## Notes on lattice parameter a, density of states near the Fermi level and density of crystals of space group P3m1 that contain nitrogen

Below are the lattice parameter a, density of states near the Fermi level and density for 11 crystals of space group P3m1 that contain nitrogen. All values are my own calculations, done with r2SCAN+rVV10 in VASP 6.6.1.

| crystal | a (Å) | DOS within 0.2 eV of the Fermi level (states/eV per atom) | density (g/cm³) |
|---|---|---|---|
| HgSiBiN | 3.979 | 0.14 | 8.22 |
| Ga3InAsN3 | 3.453 | 0.07 | 6.16 |
| Ga2In2SbN3 | 3.267 | 0.14 | 6.51 |
| Hf2TiC2N | 3.188 | 0.20 | 10.74 |
| Ga4SbN3 | 3.164 | 0.13 | 6.03 |
| GaB3As2N2 | 3.130 | 0.13 | 4.34 |
| Al3GaSbN3 | 3.099 | 0.13 | 4.52 |
| InFeAsN | 2.986 | 0.48 | 6.80 |
| Ga2BSbN2 | 2.942 | 0.13 | 5.96 |
| AlB3Sb2N2 | 2.761 | 0.20 | 4.71 |
| GaBPN | 2.574 | 0.14 | 3.95 |

On the whole, the lattice parameter a is larger where the density is higher. An exception is InFeAsN: its density is higher than that of Ga4SbN3 (6.80 g/cm³ against 6.03 g/cm³), yet its lattice parameter a is smaller (2.986 Å against 3.164 Å). Likewise, Ga2BSbN2 does not follow the trend when set against GaB3As2N2: with 5.96 g/cm³ its density is higher than the 4.34 g/cm³ of GaB3As2N2, and still its lattice parameter a is smaller (2.942 Å vs. 3.130 Å). Taking only the 7 crystals that contain gallium, I get a mean density of 5.35 g/cm³, against 7.62 g/cm³ for all other entries.